The minimum direct gap and electron affinity of films that contain indium

This table lists the minimum direct gap and electron affinity of 10 films that contain indium. All values were calculated with RPBE in VASP. Before these calculations, each structure was relaxed with PBE.

```
crystal	crystal structure	film	minimum direct gap (eV)	electron affinity (eV)
In2O3(0001)	–	10 Å, In at the surface	1.425	4.802
InN(110)	zinc blende	10.7 Å	0.452	4.612
AlInCdO4(11-20)	R3m	8.4 Å	1.248	4.447
AlIn2SbAs2(100)	Imm2	6.5 Å	0.737	4.415
AlGaInAs3(010)	Imm2	10.4 Å	1.028	4.028
GaIn4As5(100)	Imm2	8.6 Å	0.899	3.944
GaInSbAs(11-20)	R3m	8.8 Å	0.763	3.892
AlInAsP(11-20)	P3m1	10.3 Å	1.444	3.834
InCu3O2(0001)	R-3m	13.1 Å	0.454	3.722
YIn3O6(0001)	–	10 Å, Y at the surface	1.976	1.735
```

Look at the minimum direct gap and electron affinity columns side by side. No clear trend appears in this set. Which crystal has the largest electron affinity? It is In2O3(0001), at 4.802 eV. The smallest belongs to YIn3O6(0001), at 1.735 eV.